For 11 films that contain niobium, density of states near the Fermi level, surface energy and work function were calculated with PBEsol using Quantum ESPRESSO. The results are given below.

\begin{tabular}{lrrrrr}
\hline
crystal & crystal structure & film & DOS within 0.2 eV of the Fermi level (states/eV per atom) & surface energy (J/m²) & work function (eV) \\
\hline
NbVSe4(100) & Cmmm & 4.3 Å & 1.00 & 0.73 & 5.1 \\
TaNb2Ru9(0001) & P-3m1 & 6.7 Å & 1.28 & 2.68 & 4.8 \\
TaNbRu2(110) & P4/mmm & 8.5 Å & 0.98 & 2.67 & 4.7 \\
Nb2WMo(010) & Cmmm & 4.5 Å & 1.08 & 2.83 & 4.6 \\
TiNbCu2(110) & P4mm & 8.8 Å & 0.94 & 2.16 & 4.4 \\
TaNbN2(11-20) & P-6m2 & 7.3 Å & 0.51 & 3.33 & 4.3 \\
NbZn2Fe(110) & P4/mmm & 3.9 Å & 0.57 & 1.83 & 4.2 \\
Nb2CN(11-20) & P3m1 & 9.8 Å & 0.57 & 1.68 & 3.9 \\
TiNbAlC(10-10) & P-3m1 & 13.3 Å & 0.56 & 2.99 & 3.9 \\
NbN(10-10) & NiAs type & 12.8 Å & 0.44 & 2.60 & 3.7 \\
Zr2NbC2N(10-10) & P-3m1 & 11.2 Å & 0.37 & 3.57 & 3.7 \\
\hline
\end{tabular}

- Density of states near the Fermi level and work function tend to move together here. Crystals with a higher density of states near the Fermi level mostly show a larger work function.
- The tendency does not hold for Nb2CN(11-20) compared with TaNbN2(11-20). With density of states near the Fermi level values of 0.57 states/eV per atom and 0.51 states/eV per atom, their work functions are 3.9 eV and 4.3 eV, so the work function of Nb2CN(11-20) is smaller.
- TaNb2Ru9(0001) has the highest density of states near the Fermi level, at 1.28 states/eV per atom. Zr2NbC2N(10-10) has the lowest, at 0.37 states/eV per atom.